### Calculated Fermi velocity and density of states near the Fermi level of crystals that contain molybdenum

We calculated the Fermi velocity and density of states near the Fermi level of 12 crystals that contain molybdenum with LDA. The runs were done in Elk. The table shows the results. Before these calculations, the structures were relaxed with PBE. The mean atomic mass is not a calculated result. It follows from the formula.

| crystal | structure | mean Fermi velocity (×10⁵ m/s) | DOS within 0.2 eV of the Fermi level (states/eV per atom) | mean atomic mass (u) |
|---|---|---|---|---|
| MoC | NiAs type | 3.72 | 0.4 | 54 |
| NbMoN2 | P-6m2 | 3.80 | 0.5 | 54 |
| MoAs | NiAs type | 5.00 | 0.5 | 85 |
| MoC | WC type | 5.61 | 0.2 | 54 |
| MoC | rock salt | 5.82 | 0.6 | 54 |
| MoP | NiAs type | 5.82 | 0.4 | 63 |
| NbMo | Imma | 6.79 | 0.6 | 94 |
| MoN | NiAs type | 6.88 | 0.5 | 55 |
| WMo | Imma | 7.31 | 0.5 | 140 |
| NbMo | Cmmm | 7.61 | 0.6 | 94 |
| TaMo | CsCl type | 7.78 | 0.6 | 138 |
| NbMo | CsCl type | 8.43 | 0.6 | 94 |

The Fermi velocity ranges from 3.72 ×10⁵ m/s for MoC (NiAs type) to 8.43 ×10⁵ m/s for NbMo (CsCl type). Crystals with a higher Fermi velocity mostly have a higher mean atomic mass. NbMo (CsCl type) is an exception. Its Fermi velocity is higher than that of WMo (8.43 ×10⁵ m/s against 7.31 ×10⁵ m/s). But its mean atomic mass is lower: 94 u against 140 u. Consider MoN 6.88 ×10⁵ m/s, MoP 5.82 ×10⁵ m/s, MoAs 5.00 ×10⁵ m/s. One element goes down a group from each crystal to the next. The Fermi velocity falls every time. NbMo (Imma) and MoN are close in Fermi velocity (6.79 ×10⁵ m/s and 6.88 ×10⁵ m/s). They are far apart in mean atomic mass (94 u and 55 u).